# Formation energy and maximum atomic spin moment of crystals of space group R-3m that contain nickel

Listed: 10 crystals of space group R-3m that contain nickel, with their formation energy and maximum atomic spin moment from PBEsol calculations in VASP. The mean atomic mass follows directly from the formula and was not calculated.

```
crystal      formation energy (eV/atom)  mean atomic mass (u)  max. spin moment of an atom (μB)
YNi3                            −0.4075                    66                             0.042
Mn2ZnNi4Si                      −0.2874                    55                             3.244
MgMn2Ni4Si                      −0.2387                    50                             3.291
Mn3Ni3Ge2                       −0.1469                    61                             1.960
MnFe2Ni12Pt                     −0.0663                    67                             3.057
MnFe2CoNi12                     −0.0545                    58                             3.152
Fe5Co4Ni                         0.0045                    57                             2.685
Ni2Cu3                           0.0112                    62                             0.350
Co2Ni2Cu                         0.0549                    60                             1.575
Co2Ni2Ag                         0.2305                    69                             1.687
```

Mean atomic mass and maximum atomic spin moment mostly run opposite: a higher mean atomic mass usually means a smaller maximum atomic spin moment. Counterexample: MnFe2Ni12Pt and Co2Ni2Cu. Mean atomic mass: 67 u and 60 u. Maximum atomic spin moment: 3.057 μB and 1.575 μB. So MnFe2Ni12Pt has the higher mean atomic mass and yet the larger maximum atomic spin moment. The 5 crystals that contain manganese have a mean maximum atomic spin moment of 2.941 μB, the others one of 1.268 μB.